# Degree of spin polarisation near the Fermi level and net spin moment per atom across crystals of space group P-6m2 that contain silicon

Calculations with r2SCAN in VASP 6.6.1 supplied the degree of spin polarisation near the Fermi level and net spin moment per atom for the 6 crystals of space group P-6m2 that contain silicon listed here. Relaxation of the crystal structures preceded these calculations and was carried out with PBE. The mean atomic mass in the table is not a result of the calculations. It follows directly from the chemical formula.

```
crystal,mean atomic mass (u),degree of spin polarisation (%),net moment per atom (μB)
ScCo4Si,51.5,36.6,0.945
NdFeAgSi3,65.4,7.6,0.800
NdFeAuSi3,80.2,0.8,0.830
Ru4SiGe,84.2,48.4,0.440
PdRu4Si,89.8,24.6,0.526
Ru4SiPb,106.6,41.8,0.472
```

Among these crystals, Ru4SiGe has the highest degree of spin polarisation near the Fermi level, at 48.4 %, and NdFeAuSi3 the lowest, at 0.8 %. The table points to an inverse tendency: the net spin moment per atom mostly declines as the degree of spin polarisation near the Fermi level grows. The trend fails for ScCo4Si against NdFeAgSi3: ScCo4Si leads in degree of spin polarisation near the Fermi level (36.6 % against 7.6 %), but its net spin moment per atom is larger (0.945 μB against 0.800 μB). Separating out the 3 crystals that contain ruthenium gives an average degree of spin polarisation near the Fermi level of 38.3 % for this group and 15.0 % for all others.